Below, 16 crystals of space group P3m1 with their basal-plane phonon-limited resistivity at 300 K and density, each value calculated at the PBEsol level in the unnamed plane-wave code.

```
crystal    basal-plane phonon-limited resistivity at 300 K (μΩ cm)  density (g/cm³)
AgRhIr2                                                        7.5             17.0
AgAu                                                           2.3             15.0
AlCuAgIr                                                      11.1             11.4
ZrHf2CN2                                                      12.8             11.4
NiAuPdSn                                                      14.4             11.3
CuRh                                                          10.9             10.9
CuAuPdSn2                                                     19.9             10.8
In2Cu2Au                                                       6.8             10.5
InAu2SnSb                                                     24.1             10.4
ZrNb2VN4                                                      20.7              7.8
Zr2NbCN2                                                      26.9              7.5
TiMoN                                                         16.9              7.3
HfMo2SiC4                                                    139.8              7.3
Ti3Al2WC2                                                     24.1              6.3
V3Al2MoN2                                                     34.4              5.9
AlGa2AsN2                                                     58.4              5.3
```

There is an inverse tendency between basal-plane phonon-limited resistivity at 300 K and density. Where the basal-plane phonon-limited resistivity at 300 K is higher, the density is mostly lower. The tendency breaks for ZrHf2CN2 and In2Cu2Au. Although the basal-plane phonon-limited resistivity at 300 K of ZrHf2CN2 (12.8 μΩ cm) is higher than that of In2Cu2Au (6.8 μΩ cm), the density of ZrHf2CN2 (11.4 g/cm³) is higher than that of In2Cu2Au (10.5 g/cm³).

Another case of this kind concerns InAu2SnSb and TiMoN. Of the two, InAu2SnSb has the higher basal-plane phonon-limited resistivity at 300 K, 24.1 μΩ cm as opposed to 16.9 μΩ cm, whereas its density is higher: 10.4 g/cm³ against 7.3 g/cm³ for TiMoN. The highest basal-plane phonon-limited resistivity at 300 K in the table belongs to HfMo2SiC4 (139.8 μΩ cm), the lowest to AgAu (2.3 μΩ cm). The 3 crystals that contain molybdenum have a mean basal-plane phonon-limited resistivity at 300 K of 63.7 μΩ cm, the rest a mean of 18.5 μΩ cm.